For 10 crystals of three elements we calculated the elastic constant C13, formation energy and longitudinal speed of sound with SevenNet-0, using SevenNet 0.13.0, and the results are collected in the following table.

```
crystal,structure,C13 (GPa),formation energy (eV/atom),longitudinal speed of sound (km/s)
NbCr2C3,P-3m1,246.9,-0.094,7.74
Nb6PC5,P-31m,170.8,-0.426,6.22
CdSnO3,R3c,100.3,-1.446,5.71
La3LuO6,R-3,94.0,-3.547,5.11
YTlO3,R32,86.0,-2.111,4.71
CaSnO3,R-3,74.0,-2.310,6.21
Be3HgS4,P3m1,47.0,-0.697,5.05
Mg4TeSe3,P3m1,27.4,-1.148,4.30
LiGaSe2,I-42d,27.2,-0.916,3.58
ThCs2F6,P-62m,18.1,-3.559,3.29
```

NbCr2C3 has the highest longitudinal speed of sound here, 7.74 km/s, while ThCs2F6 has the lowest longitudinal speed of sound, 3.29 km/s. On the whole, the elastic constant C13 goes up with the longitudinal speed of sound: where the longitudinal speed of sound is higher, the elastic constant C13 tends to be higher too. The tendency does not hold everywhere. Compare CaSnO3 and La3LuO6: the longitudinal speed of sound is 6.21 km/s for CaSnO3 and 5.11 km/s for La3LuO6, while the elastic constant C13 is 74.0 GPa for CaSnO3 and 94.0 GPa for La3LuO6, so the elastic constant C13 of CaSnO3 is lower. Compare Nb6PC5 and CaSnO3. Their longitudinal speeds of sound are close, at 6.22 km/s and 6.21 km/s, while the elastic constant C13 is 170.8 GPa for Nb6PC5 and 74.0 GPa for CaSnO3.